**Density of states near the Fermi level and maximum shift of a host atom for a set of point defects in crystals that contain palladium**

Below are the density of states near the Fermi level and maximum shift of a host atom of 11 point defects in crystals that contain palladium. They come from PBE calculations in CP2K.

| crystal | crystal structure | defect | DOS within 0.4 eV of the Fermi level (states/eV per atom) | max. shift of a host atom (Å) |
|---|---|---|---|---|
| PdIrGe | P4/nmm | Pd-on-Ir antisite, cell of 24 atoms | 0.6 | 0.220 |
| PdPtBiSb | P3m1 | Sb vacancy, cell of 35 atoms | 0.5 | 0.281 |
| Pd2PbAs2 | P4/nmm | Pb vacancy, cell of 29 atoms | 0.5 | 0.086 |
| SrPd2 | cubic Laves | Pd vacancy, cell of 23 atoms | 0.5 | 0.039 |
| PdAs2 | Pa-3 | Pd vacancy, cell of 23 atoms | 0.4 | 0.144 |
| BaPd2 | cubic Laves | Ba vacancy, cell of 23 atoms | 0.4 | 0.493 |
| Pd6Si2Ge | P3 | Si vacancy (site 2 of 2), cell of 26 atoms | 0.4 | 0.219 |
| PdRuSi4 | R-3m | Ru vacancy, cell of 23 atoms | 0.4 | 0.587 |
| InPd5As | P4/mmm | In vacancy, cell of 27 atoms | 0.3 | 0.046 |
| ZnAl6Pd | Pmmm | O interstitial, cell of 33 atoms | 0.3 | 0.137 |
| NiPdGe | P4/nmm | Ni vacancy, cell of 23 atoms | 0.2 | 0.076 |

The largest maximum shift of a host atom in the table belongs to the Ru vacancy in PdRuSi4 (0.587 Å). The smallest maximum shift of a host atom belongs to the Pd vacancy in SrPd2 (0.039 Å). The maximum shift of a host atom does not follow the density of states near the Fermi level in any clear way here. For the 3 crystals that contain arsenic, the maximum shift of a host atom averages 0.092 Å. The remaining crystals average 0.257 Å.